Band gaps for a set of crystals of space group P3m1 that contain nitrogen

For this report I calculated the band gaps of 10 crystals of space group P3m1 that contain nitrogen, using PBEsol in SIESTA, and the results are gathered in the table below. The geometries come from an earlier relaxation with PBE. The mean atomic mass is fixed by the formula, so it is not one of the calculated results.

```
crystal,band gap (eV),mean atomic mass (u)
NbMo7N8,0.0,55
TiVMoN3,0.0,39
YGaN2,0.8,47
HgSnPN,0.0,91
Al2GaInN4,1.2,37
GaInAsN,0.0,68
YAl3Ga2N6,2.1,33
AlGaBN3,3.1,25
Ta2NbCN2,0.0,82
Al3Ga2In3N8,0.6,42
```

In most cases a higher mean atomic mass goes with a smaller band gap. YGaN2 goes against this. Its mean atomic mass is higher than that of TiVMoN3 (47 u against 39 u), yet its band gap is larger (0.8 eV against 0.0 eV). The 4 crystals that contain aluminium have a mean band gap of 1.8 eV, whereas the others have a mean of 0.1 eV.